Calculated band gap, ionisation energy and electron affinity for single layers

We calculated the band gap, ionisation energy and electron affinity of 9 single layers with HSEsol, using VASP, and collect the values below. All crystals entered the calculations in structures previously relaxed with PBE.

```
crystal    band gap (eV)  ionisation energy (eV)  electron affinity (eV)
NbInS4             0.675                    6.64                    5.97
ZrHfSe2S2          1.223                    6.37                    5.15
ZrSe2              1.133                    6.17                    5.03
FePTe3             1.126                    5.82                    4.70
CrCl3              3.920                    8.49                    4.57
Sc2GeTe4           1.510                    5.78                    4.27
MgSnP2S6           2.639                    6.30                    3.67
As2Se2S            2.714                    6.23                    3.51
Al3BN4             4.092                    6.21                    2.12
```

Al3BN4 reaches the largest band gap in the table (4.092 eV), while NbInS4 has the smallest (0.675 eV). The band gap and the electron affinity tend to move in opposite directions. Where the band gap is larger, the electron affinity is mostly smaller. Compare ZrHfSe2S2 and FePTe3: the band gap is 1.223 eV for ZrHfSe2S2 and 1.126 eV for FePTe3, while the electron affinity is 5.15 eV and 4.70 eV. Against the tendency, the electron affinity of ZrHfSe2S2 is larger.